**Films that contain molybdenum: calculated density of states near the Fermi level, work function and mean nearest-neighbour distance**

The values in the table were obtained from PBEsol calculations in the unnamed code and cover the density of states near the Fermi level, work function and mean nearest-neighbour distance of 17 films that contain molybdenum.

| crystal | crystal structure | film | DOS within 0.2 eV of the Fermi level (states/eV per atom) | work function (eV) | mean nearest-neighbour distance (Å) |
|---|---|---|---|---|---|
| TaWMo3(010) | Cm | 6.7 Å | 0.97 | 4.797 | 2.67 |
| W3Mo(010) | Cmmm | 8.9 Å | 0.70 | 4.843 | 2.66 |
| Ti3Al2Mo(10-10) | P-3m1 | 11.6 Å | 0.75 | 3.991 | 2.65 |
| Ti2Mo5(100) | C2/m | 9.8 Å | 0.93 | 3.847 | 2.63 |
| TaWMo(100) | I4mm | 6.4 Å | 0.81 | 4.347 | 2.61 |
| WMo5(100) | P2/m | 8.1 Å | 0.75 | 4.137 | 2.56 |
| Ag2Mo3(100) | C2/m | 20.4 Å | 0.69 | 4.127 | 2.55 |
| Ti2MoGe2(100) | P4/mbm | 13.2 Å | 0.71 | 4.308 | 2.55 |
| CoMo(101) | P4/mmm | 12.8 Å | 0.98 | 5.111 | 2.53 |
| Mo5As4(110) | I4/m | 13.5 Å | 0.57 | 4.205 | 2.51 |
| V6Mo(11-20) | R-3 | 5.6 Å | 1.61 | 4.242 | 2.44 |
| GaMo4S8(001) | F-43m | 14.5 Å | 0.52 | 5.031 | 2.31 |
| MoN(10-10) | P6_3/mmc | 12.3 Å | 0.52 | 4.865 | 2.12 |
| NaMoO2(11-20) | R-3m | 8.5 Å | 0.37 | 2.412 | 2.10 |
| Mo2O3(11-20) | R-3c | 9.3 Å | 0.27 | 4.179 | 2.01 |
| Mo6C5(110) | C2/m | 8.8 Å | 0.46 | 4.135 | 2.00 |
| Ti3MoSi2C6(100) | C2 | 4.8 Å | 0.32 | 4.278 | 1.86 |

- Across the table, the density of states near the Fermi level was generally higher for crystals whose mean nearest-neighbour distance was larger.
- W3Mo(010) did not follow this tendency. Its mean nearest-neighbour distance was larger than that of V6Mo(11-20) (2.66 Å against 2.44 Å), yet its density of states near the Fermi level was lower, at 0.70 states/eV per atom against 1.61 states/eV per atom.
- Likewise, CoMo(101) had a density of states near the Fermi level of 0.98 states/eV per atom while Ti3Al2Mo(10-10) had one of 0.75 states/eV per atom, which was lower, even though Ti3Al2Mo(10-10) had the larger mean nearest-neighbour distance (2.65 Å against 2.53 Å).
- V6Mo(11-20) gave the highest density of states near the Fermi level of all the crystals listed (1.61 states/eV per atom), and Mo2O3(11-20) gave the lowest density of states near the Fermi level (0.27 states/eV per atom).